# Crystals that contain titanium: calculated Young's modulus and density of states near the Fermi level

I calculated the Young's modulus and density of states near the Fermi level of 12 crystals that contain titanium with PBE, using VASP, and collect the results in the table below.

| crystal | structure | Young's modulus (GPa) | DOS within 0.2 eV of the Fermi level (states/eV per atom) |
|---|---|---|---|
| TiTaCu2 | Heusler | 83.42 | 1.16 |
| ScTi3N4 | Pm-3m | 440.12 | 0.39 |
| Ba2TiTaO6 | P4/mmm | 251.24 | 0.24 |
| Ti3Sn | Cu3Au type | 102.24 | 1.43 |
| TiAl6W | P4/mmm | 223.47 | 0.35 |
| TiAl2 | fluorite | 22.89 | 0.67 |
| Ti3AuC | Pm-3m | 274.22 | 0.53 |
| TiAl5CoMo | P4/mmm | 167.22 | 0.74 |
| TiAl2 | I4/mmm | 90.85 | 0.53 |
| Hf3TiC2N2 | P4mm | 448.86 | 0.25 |
| YTi3N4 | Pm-3m | 386.70 | 0.43 |
| Ti2PtMo | Heusler | 231.42 | 0.38 |

The density of states near the Fermi level and the Young's modulus broadly run against each other in this table. A higher density of states near the Fermi level usually comes with a lower Young's modulus. The trend breaks down for ScTi3N4 relative to Ba2TiTaO6. Its density of states near the Fermi level is higher, at 0.39 states/eV per atom against 0.24 states/eV per atom, but its Young's modulus is higher, at 440.12 GPa against 251.24 GPa. In this set, the Young's modulus is highest for Hf3TiC2N2 and lowest for TiAl2 (fluorite), at 448.86 GPa and 22.89 GPa respectively.